**Crystals that contain fluorine, with calculated volume per atom and maximum atomic spin moment**

This table holds calculated volume per atom and maximum atomic spin moment for 13 crystals that contain fluorine. The method was PBE+U, and the program VASP. The column for mean atomic mass is obtained from the formula of each crystal and not from the calculations.

| crystal | mean atomic mass (u) | volume per atom (Å³) | max. spin moment of an atom (μB) |
|---|---|---|---|
| CsInNiF6 (Imma) | 46.7 | 17.67 | 1.8 |
| K2NaCrF6 (Fm-3m) | 26.7 | 15.01 | 2.9 |
| K2MnCrF7 (Imma) | 28.9 | 15.70 | 4.7 |
| V3CrO6F2 (Amm2) | 28.2 | 11.04 | 2.9 |
| Rb2CoCuF6 (C2/m) | 40.7 | 15.24 | 2.8 |
| KNiF4 (C2/m) | 29.0 | 13.92 | 1.1 |
| Cs2HfNi3F12 (R-3m) | 47.1 | 16.97 | 1.8 |
| Mg2CoF6 (P-31c) | 24.6 | 11.34 | 2.8 |
| V2AlF9 (Cmcm) | 25.0 | 14.91 | 1.9 |
| Ba2FeHg2F10 (C2/m) | 61.4 | 16.10 | 3.8 |
| CsNa2Fe2F7 (I4/mmm) | 35.3 | 15.28 | 3.8 |
| CsCrCoF7 (Cmcm) | 37.7 | 15.88 | 2.8 |
| Cs2KCrF6 (Fm-3m) | 47.1 | 19.34 | 2.9 |

A higher mean atomic mass mostly goes together with a larger volume per atom in this table. Compared with V2AlF9, V3CrO6F2 has a higher mean atomic mass, 28.2 u against 25.0 u. Its volume per atom, however, is smaller: 11.04 Å³ against 14.91 Å³. Rb2CoCuF6 and K2MnCrF7 form a further pair that does not follow the tendency. For Rb2CoCuF6 the mean atomic mass is 40.7 u and for K2MnCrF7 it is 28.9 u, so the mean atomic mass of Rb2CoCuF6 is higher. The volume per atom of Rb2CoCuF6, 15.24 Å³, is still smaller than that of K2MnCrF7, 15.70 Å³. These results say nothing about whether every crystal listed can be synthesised. Several exist only on paper.